Calculations with SevenNet at the SevenNet-0 level furnish the minimum optical phonon frequency, volume per atom and elastic constant C33 of the 8 crystals of space group P-3m1 collected in the following table.

| crystal | min. optical phonon at Γ (cm⁻¹) | volume per atom (Å³) | C33 (GPa) |
|---|---|---|---|
| TaMoN2 | 80.8 | 10.563 | 810.66 |
| HfTaC2 | 57.5 | 12.309 | 609.18 |
| FeNi3Si2 | 113.4 | 10.846 | 311.62 |
| Ni3IrSi2 | 66.7 | 11.712 | 306.84 |
| Sr3Hf2TaO9 | -53.9 | 13.960 | 233.39 |
| LaLu2BiO6 | -25.8 | 16.104 | 191.37 |
| Li5Al4 | 100.1 | 16.092 | 77.16 |
| Pb3SeS2 | 32.6 | 28.084 | 63.39 |

The volume per atom is largest for Pb3SeS2, with 28.084 Å³, and smallest for TaMoN2, with 10.563 Å³. In most cases, the crystal with the larger volume per atom of a given pair is the one with the lower elastic constant C33. The tendency does not hold for HfTaC2 and FeNi3Si2. Although the volume per atom of HfTaC2 is larger (12.309 Å³ as against 10.846 Å³), its elastic constant C33 of 609.18 GPa is higher than the 311.62 GPa of FeNi3Si2. In the table of phonon frequencies, a negative value denotes an imaginary frequency, which indicates that the structure is not stable in this form.